This table gathers calculated density, formation energy, volume per atom and density of states near the Fermi level for 14 crystals that contain selenium. The calculations were done in VASP with PBE+D3(BJ).

```
crystal    structure  density (g/cm³)  formation energy (eV/atom)  volume per atom (Å³)  DOS within 0.2 eV of the Fermi level (states/eV per atom)
ZrPt2Se6       P-3m1              8.2                       -0.70                21.428                                                        0.2
Pt2SnSe6       P-3m1              8.4                       -0.37                21.637                                                        0.2
Al2TeSe2        R-3m              5.0                       -0.63                22.764                                                        0.2
In2TeSeS         R3m              6.0                       -0.41                25.711                                                        0.3
GeSe2      CdI2 type              5.7                       -0.15                22.224                                                        0.3
TiSnSe4         P2/m              5.7                       -0.68                23.348                                                        0.3
GaPSe2S2        P2/m              4.6                       -0.20                19.220                                                        0.3
V2Te3Se         P3m1              6.9                       -0.38                22.732                                                        0.5
TaSe2      CdI2 type              8.9                       -0.79                21.003                                                        0.5
Sn3Te4Se2       P3m1              6.7                       -0.19                28.161                                                        0.5
Cu4Te3Se        P4mm              7.3                       -0.02                20.355                                                        0.5
Ti2TeSe2S       P3m1              5.3                       -0.96                21.477                                                        0.6
LaVSe4          P2/m              5.7                       -0.95                24.352                                                        0.6
BiSe        wurtzite              8.0                       -0.01                30.060                                                        0.7
```

The density does not follow the formation energy in any obvious direction for this set. The density spans from 4.6 g/cm³ for GaPSe2S2 to 8.9 g/cm³ for TaSe2.